### A table of fluorine interstitials with their defect formation energy and maximum shift of a host atom

The following table holds 10 fluorine interstitials. For each of them the defect formation energy and maximum shift of a host atom were calculated with PBE+D3(BJ), and the program used was GPAW.

| crystal | crystal structure | defect | defect formation energy (eV) | max. shift of a host atom (Å) |
|---|---|---|---|---|
| GaInSe2 | P-6m2 | F interstitial, cell of 33 atoms | −2.4 | 0.09 |
| GeSn2Se6 | C2/m | F interstitial, cell of 28 atoms | −2.1 | 1.65 |
| HfTe2 | CdI2 type | F interstitial, cell of 28 atoms | −2.0 | 0.31 |
| ZrSeS | P3m1 | F interstitial, cell of 28 atoms | −1.7 | 0.83 |
| SiC | Cmmm | F interstitial, cell of 29 atoms | −1.7 | 0.39 |
| HfSnSe4 | P-3m1 | F interstitial, cell of 25 atoms | −1.6 | 0.51 |
| SnSeS | P3m1 | F interstitial, cell of 28 atoms | −1.2 | 1.70 |
| WSe2 | P6_3/mmc | F interstitial, cell of 25 atoms | 0.1 | 0.98 |
| WMoS4 | R3m | F interstitial, cell of 25 atoms | 0.2 | 0.22 |
| W2Se3S | P-6m2 | F interstitial, cell of 37 atoms | 1.3 | 0.18 |

If we sort the crystals by maximum shift of a host atom, their defect formation energy follows no clear pattern. All defects here are neutral. Their energies are given for atoms exchanged with the pure elements.